Each row is one of 14 films that contain selenium. The columns give mean nearest-neighbour distance and surface energy. Every value was calculated with PET-OMAD-S, using UPET 0.3.1.

| crystal | crystal structure | film | mean nearest-neighbour distance (Å) | surface energy (J/m²) |
|---|---|---|---|---|
| Cd2HgSe2S(100) | Imm2 | 8.5 Å | 2.540 | 0.30 |
| BeCdTeSe(11-20) | P3m1 | 10.4 Å | 2.344 | 0.31 |
| ZnCdSeS(11-20) | P3m1 | 6.2 Å | 2.357 | 0.38 |
| TaInSe2(11-20) | P-6m2 | 5.1 Å | 2.625 | 0.96 |
| GaIn2Te2Se(11-20) | P3m1 | 6.3 Å | 2.781 | 0.36 |
| Ga2Se3(010) | Cc | 11.7 Å | 2.365 | 0.36 |
| LaSe(001) | rock salt | 12.2 Å | 2.942 | 0.45 |
| Cd3Se2S(100) | I-4m2 | 4.3 Å | 2.507 | 0.31 |
| Cu3Se2(100) | P-42_1m | 12.5 Å | 2.350 | 1.15 |
| SnPb2Te2Se(10-10) | P-3m1 | 11.5 Å | 2.979 | 0.44 |
| ZnHgSe2(11-20) | P3m1 | 6.2 Å | 2.448 | 0.23 |
| CdSe(11-20) | wurtzite | 8.6 Å | 2.582 | 0.30 |
| Pb5Te2Se3(100) | C2/m | 6.4 Å | 2.838 | 0.49 |
| Sn4PbSe5(100) | I4/mmm | 4.2 Å | 2.763 | 0.24 |

In this set, the mean nearest-neighbour distance does not follow the surface energy in any clear way. For mean nearest-neighbour distance, SnPb2Te2Se(10-10) leads with 2.979 Å. BeCdTeSe(11-20) comes last with 2.344 Å.